The table below lists the maximum gap near the Fermi level and maximum atomic spin moment of 10 point defects in crystals that contain oxygen, all calculated with HSE06+D3(BJ)-ATM in the unnamed code. Before these calculations, all structures were relaxed with PBEsol.

```
crystal,crystal structure,defect,max. gap near the Fermi level (eV),max. spin moment of an atom (μB)
Si2CO6,C2,25% B,7.181,0.23
MgZnO2,P3m1,"Mg vacancy, +2% biaxial strain in the (0001) plane, cell of 35 atoms",2.759,0.46
Sc2Zn2GaInO8,Cm,"Sc vacancy (site 2 of 2), cell of 27 atoms",2.207,0.46
SrTiGeO5,P2_1/c,"Sr vacancy, cell of 31 atoms",2.457,0.68
La2O3,P-3m1,16.7% Sr,5.166,0.21
TiSi2O6,C2,"Ag-doped, cell of 36 atoms",3.028,0.29
LuGaO3,Cm,"Ga vacancy (4-fold site), cell of 29 atoms",2.324,0.60
Ba3HfTi2O9,Cmm2,"P-doped, cell of 30 atoms",1.335,0.41
In2SiGeO7,Cm,"Al-doped, cell of 44 atoms",2.496,0.41
MgZn4Cd3O8,Cm,"Zn vacancy (site 1 of 3), cell of 31 atoms",1.271,0.51
```

There is a general tendency in the table for a larger maximum gap near the Fermi level to go with a smaller maximum atomic spin moment, although it does not hold for every pair. It does not hold for the Sr vacancy in SrTiGeO5 against P-doped Ba3HfTi2O9: maximum gap near the Fermi level 2.457 eV against 1.335 eV, but maximum atomic spin moment 0.68 μB against 0.41 μB, so the maximum atomic spin moment of the Sr vacancy in SrTiGeO5 is larger.

The largest maximum atomic spin moment in the table belongs to the Sr vacancy in SrTiGeO5 (0.68 μB), and the smallest to La2O3 with 16.7% Sr (0.21 μB). Splitting the table, the 3 crystals that contain silicon average 0.31 μB in maximum atomic spin moment, and the rest average 0.48 μB.